For each of 8 crystals of space group P3m1, the table gives elastic constant C11, elastic constant C12 and mean nearest-neighbour distance. Values are results of SevenNet-0 calculations carried out with SevenNet.

```
crystal    C11 (GPa)  C12 (GPa)  mean nearest-neighbour distance (Å)
AlCo3Cu4         221      146.1                                 2.51
MgZnCd2O4        134       81.4                                 2.07
YAlO3            219       95.6                                 1.97
AlIn3C2O2        151      137.9                                 2.11
La2LuScO6        151      160.9                                 2.24
Cd2SeS            67       40.2                                 2.60
Hg3TeSeS          51       31.6                                 2.68
ZrSi5C6          351      138.7                                 1.91
```

Of the crystals listed, Hg3TeSeS has the largest mean nearest-neighbour distance, at 2.68 Å, and ZrSi5C6 the smallest, at 1.91 Å. Crystals with a higher elastic constant C11 tend to have a smaller mean nearest-neighbour distance, though not in every case. AlCo3Cu4 and MgZnCd2O4 do not follow this tendency. AlCo3Cu4 has the higher elastic constant C11 (221 GPa against 134 GPa), but its mean nearest-neighbour distance (2.51 Å) is larger than that of MgZnCd2O4 (2.07 Å).